## Computed mean nearest-neighbour distance and formation energy of selected crystals of four elements

We calculated the mean nearest-neighbour distance and formation energy of 6 crystals of four elements with PET-OMAD-S, using UPET. The results are collected in the table. Unlike the other columns, the mean atomic mass is taken from the formula, not from the calculations.

\begin{tabular}{lrrr}
\hline
crystal & mean nearest-neighbour distance (Å) & formation energy (eV/atom) & mean atomic mass (u) \\
\hline
AlIn2BP4 (Cm) & 2.22 & -0.1119 & 49 \\
Al3Ga2BP6 (P3m1) & 2.26 & -0.3408 & 35 \\
ZrSi6Ge3C4 (R3m) & 2.06 & 0.0559 & 38 \\
Zr2HfMoSi4 (Pmmm) & 2.63 & -0.4683 & 71 \\
Al3Ga3InP7 (Cm) & 2.37 & -0.4364 & 44 \\
Al5In2As6P (Cm) & 2.46 & -0.3695 & 60 \\
\hline
\end{tabular}

If one sorts the crystals by mean nearest-neighbour distance, the formation energy mostly moves the other way: a larger mean nearest-neighbour distance tends to come with a lower formation energy. One exception is Al5In2As6P. Its mean nearest-neighbour distance is larger than that of Al3Ga3InP7 (2.46 Å against 2.37 Å), and still its formation energy, at -0.3695 eV/atom, is higher than that of Al3Ga3InP7, at -0.4364 eV/atom.